Sheets that contain tellurium: layer spacing and band gap

The table lists the layer spacing and band gap of 8 sheets that contain tellurium, calculated with LDA in GPAW 26.7.0.

| crystal | form | layer spacing (Å) | band gap (eV) |
|---|---|---|---|
| BiAsTeSe2 | turned 180°, Te over Bi | 9.52 | 0.4 |
| GaTe | 2 layers | 8.19 | 0.8 |
| MoTe2 | turned 180°, Te over Mo | 6.85 | 0.9 |
| HfTe2 | 3 layers | 6.53 | 0.0 |
| ZrTe2 | 3 layers | 6.49 | 0.0 |
| B2TeC | turned 180°, B over Te | 6.04 | 0.0 |
| CoTe2 | parallel, Te over Te | 5.85 | 0.0 |
| Ni2TeSe | 2 layers | 5.39 | 0.0 |

The layer spacing of BiAsTeSe2, 9.52 Å, is the largest value in the table, and that of Ni2TeSe, 5.39 Å, is the smallest. Crystals with a larger band gap mostly have a larger layer spacing as well. MoTe2 goes against this tendency: its band gap is larger than that of BiAsTeSe2 (0.9 eV against 0.4 eV), yet its layer spacing is smaller (6.85 Å against 9.52 Å).